Calculated mean nearest-neighbour distance and maximum zone-centre phonon frequency without LO shift: crystals that contain selenium

Calculated mean nearest-neighbour distance and maximum zone-centre phonon frequency without LO shift are given here for 7 crystals that contain selenium. The method is LDA, and the program is CP2K 2026.2. A calculated crystal need not be one that can be made. Several of these exist only on paper.

```
crystal           mean nearest-neighbour distance (Å)  max. phonon at Γ, no LO shift (cm⁻¹)
Al4TeSeS2 (Pm)                                   2.35                                   470
AlCuSe2 (I-42d)                                  2.38                                   366
CuBiSeO (P4/nmm)                                 2.40                                   431
Cd2HgSeS2 (P3m1)                                 2.53                                   294
Zn4Te3Se (P4mm)                                  2.61                                   237
Ge4Se3S (Imma)                                   2.69                                   195
GeSb4Se4 (P-3m1)                                 2.81                                   201
```

A higher maximum zone-centre phonon frequency without LO shift mostly goes with a smaller mean nearest-neighbour distance. This is a tendency, not a strict rule. One exception is CuBiSeO. Its maximum zone-centre phonon frequency without LO shift of 431 cm⁻¹ exceeds the 366 cm⁻¹ of AlCuSe2. Its mean nearest-neighbour distance, 2.40 Å, is nevertheless larger than the 2.38 Å of AlCuSe2. At 2.81 Å, GeSb4Se4 has the largest mean nearest-neighbour distance in the table. At the other end stands Al4TeSeS2, with 2.35 Å.